Computed mean nearest-neighbour distance and surface energy for films with (10-10) faces that contain carbon

What follows is a table of 8 films with (10-10) faces that contain carbon with their mean nearest-neighbour distance and surface energy, each value calculated with PET-MAD-S 1.6 in UPET.

```
crystal         crystal structure    film  mean nearest-neighbour distance (Å)  surface energy (J/m²)
NbSiC2(10-10)              P6_3mc   5.5 Å                                 1.87                    1.8
V2WC3(10-10)                P-62c   8.5 Å                                 2.05                    3.6
TaNb2C3(10-10)              P-3m1  11.0 Å                                 2.12                    3.5
HfTiC2(10-10)                R-3m   3.6 Å                                 2.08                    3.2
HfTa2C3(10-10)              P-3m1   8.3 Å                                 2.08                    4.0
Ta2C(10-10)             CdI2 type   8.1 Å                                 2.13                    3.8
NbVC2(10-10)                 R-3m   5.3 Å                                 1.96                    3.4
WSiC2(10-10)               P6_3mc  10.8 Å                                 1.89                    2.0
```

The surface energy and the mean nearest-neighbour distance broadly go together here, so that a higher surface energy usually comes with a larger mean nearest-neighbour distance. V2WC3(10-10) and HfTiC2(10-10) go against the trend. With a surface energy of 3.6 J/m², V2WC3(10-10) lies above HfTiC2(10-10) at 3.2 J/m², while its mean nearest-neighbour distance is smaller, at 2.05 Å against 2.08 Å. If you separate out the 3 crystals that contain tantalum, their mean surface energy is 3.8 J/m², against 2.8 J/m² for the remaining ones.